Crystals that contain nitrogen, with Debye temperature, bulk modulus, longitudinal speed of sound and elastic constant C33

We calculated the Debye temperature, bulk modulus, longitudinal speed of sound and elastic constant C33 of 13 crystals that contain nitrogen with PET-OMat-S, using UPET. The table collects the results.

```
crystal    structure  elastic Debye temperature (K)  bulk modulus (GPa)  longitudinal speed of sound (km/s)  C33 (GPa)
In4As2PN         R3m                          251.3               58.08                               4.163        118
NaTiIN           R3m                          321.1               59.30                               4.632         81
Ta2CrMoN4       P3m1                          259.0              212.08                               5.107        298
AlGa2As2N      I-4m2                          384.9               81.76                               5.471        121
W4MoN5         P-6m2                          466.0              358.90                               6.088        557
ZrHf2W3N6        P-6                          493.3              277.57                               6.102        570
ZrTa2N3        P-6m2                          482.1              275.03                               6.104        535
Y2GaN3        I4/mmm                          561.0              143.34                               6.795        265
Li12WMoN8      P-4m2                          683.0               82.01                               7.046        157
ZrWMo2N4       P-3m1                          668.5              305.38                               7.506        680
HfTi3NbN5       I4mm                          644.9              270.49                               7.685        476
TiMoN2          R-3m                          566.6              313.41                               7.794        375
Zr5C2N3         R-3m                          649.0              228.79                               7.806        395
```

Crystals with a higher bulk modulus mostly have a higher elastic constant C33 too. Compare TiMoN2 and ZrTa2N3. The bulk modulus of TiMoN2 is higher, 313.41 GPa against 275.03 GPa, but its elastic constant C33 is lower: 375 GPa against 535 GPa. The same thing happens with W4MoN5 and ZrWMo2N4. The bulk modulus of W4MoN5 is higher (358.90 GPa against 305.38 GPa), but its elastic constant C33, 557 GPa, is lower than that of ZrWMo2N4, which is 680 GPa.